For 10 crystals that contain titanium, the table gives the elastic constant C11, elastic constant C12, Poisson's ratio and Young's modulus as calculated with HSE06 in the unnamed plane-wave code.

| crystal | structure | C11 (GPa) | C12 (GPa) | Poisson's ratio | Young's modulus (GPa) |
|---|---|---|---|---|---|
| TiAlWC | P-3m1 | 339 | 64.16 | 0.20 | 327.24 |
| Ti3AlC | Pm-3m | 363 | 75.59 | 0.22 | 288.90 |
| TiAl5Co | P4/mmm | 255 | 50.97 | 0.24 | 197.81 |
| Ti2Co3Ir3 | R-3m | 538 | 169.72 | 0.26 | 412.03 |
| TiMnIrGe | F-43m | 413 | 158.90 | 0.26 | 348.03 |
| TiCo2Si2 | I4/mmm | 330 | 142.24 | 0.27 | 278.64 |
| TiO2 | rutile | 302 | 195.16 | 0.28 | 323.33 |
| Ti7TaC4 | R3m | 305 | 109.56 | 0.30 | 194.83 |
| TiPtGe | half-Heusler | 239 | 141.73 | 0.32 | 190.68 |
| MgTiN2 | P3m1 | 318 | 203.04 | 0.40 | 120.64 |

At the extremes of Poisson's ratio stand MgTiN2 with 0.40 and TiAlWC with 0.20. The Young's modulus and the Poisson's ratio tend to move in opposite directions across the table. An exception is TiO2: its Young's modulus is higher than that of TiAl5Co (323.33 GPa against 197.81 GPa), yet its Poisson's ratio is higher (0.28 against 0.24). The 3 crystals that contain aluminium have a mean Poisson's ratio of 0.22, the others one of 0.30.